This entry gives the calculated degree of spin polarisation near the Fermi level and maximum atomic spin moment for 13 crystals that contain nickel, obtained with PBE in SIESTA 5.4.2.

| crystal | structure | degree of spin polarisation (%) | max. spin moment of an atom (μB) |
|---|---|---|---|
| MnNi3Pt3Ru | P4mm | 15.27 | 3.58 |
| KNi2S2 | I4/mmm | 17.96 | 0.41 |
| Al4CoNi2Pt | I4/mmm | 21.42 | 0.83 |
| Fe3Ni2 | P4/mmm | 48.15 | 2.71 |
| AlNi3 | Cu3Au type | 49.55 | 0.26 |
| MnFeNi | I4mm | 50.99 | 2.38 |
| FeNiPt | Imm2 | 51.64 | 2.92 |
| MnFeNiPd | Pmmm | 61.03 | 3.49 |
| FeCo2Ni | P3m1 | 61.39 | 2.54 |
| NiO | P4_2/mnm | 64.99 | 1.50 |
| FeCo2Ni2 | I4/mmm | 70.99 | 2.61 |
| Ni3Pt | R-3m | 77.66 | 0.73 |
| Ni3Pd | P-6m2 | 82.45 | 0.75 |

The table reveals no clear link between the maximum atomic spin moment and the degree of spin polarisation near the Fermi level. Averaged over the 3 crystals that contain manganese, the maximum atomic spin moment is 3.15 μB. The remaining crystals average 1.53 μB.